A comparison of net spin moment per atom and formation energy for crystals that contain chromium

Using PBEsol in Quantum ESPRESSO, the net spin moment per atom and formation energy were calculated for 20 crystals that contain chromium, and these values make up the table below. The mean atomic mass is included for comparison, and it is obtained from the chemical formula rather than from the calculations.

| crystal | structure | net moment per atom (μB) | mean atomic mass (u) | formation energy (eV/atom) |
|---|---|---|---|---|
| CrO2 | rutile | 0.667 | 28 | -1.99 |
| CrSn2 | P6_422 | 0.828 | 96 | 0.33 |
| CrPdO2 | C2/m | 0.000 | 48 | -1.40 |
| Cr2CoO4 | spinel | 0.429 | 32 | -1.67 |
| CrCuSn2O6 | R3 | 0.299 | 45 | -1.45 |
| Cr3Fe3Ge2 | Amm2 | 0.796 | 59 | -0.02 |
| ZrHfCr4N6 | P3m1 | 0.776 | 47 | -0.97 |
| Mn8Cr | I4/mmm | 0.577 | 55 | 0.07 |
| LaCrGe3 | P6_3/mmc | 0.249 | 82 | -0.51 |
| ZrTi2CrN4 | P2/m | 0.174 | 37 | -1.54 |
| CrWN2 | P-62m | 0.382 | 66 | -0.59 |
| HfCrO2 | P321 | 0.544 | 66 | -2.00 |
| CrCo2Pd3O6 | C2/m | 0.246 | 49 | -1.08 |
| MnCrO4 | P2_1/m | 0.833 | 28 | -1.83 |
| Cr4AlN3 | P6_3/mmc | 0.779 | 35 | -0.47 |
| Cr2AlCuS6 | R3 | 0.409 | 39 | -0.65 |
| CrCuSO | Pm | 0.000 | 41 | -0.83 |
| ZnCr2Se4 | spinel | 0.856 | 69 | -0.54 |
| VCrCN | Cm | 0.000 | 32 | -0.53 |
| TaCrO4 | I4_1md | 0.500 | 49 | -2.54 |

Knowing the formation energy of a crystal in this table does not give a clear indication of its net spin moment per atom. A useful comparison is between ZnCr2Se4 and VCrCN: their formation energy is very similar at -0.54 eV/atom and -0.53 eV/atom, while their net spin moment per atom is clearly different at 0.856 μB and 0.000 μB. Whether all of these crystals can be made is not something these calculations can show, and some of them are purely hypothetical.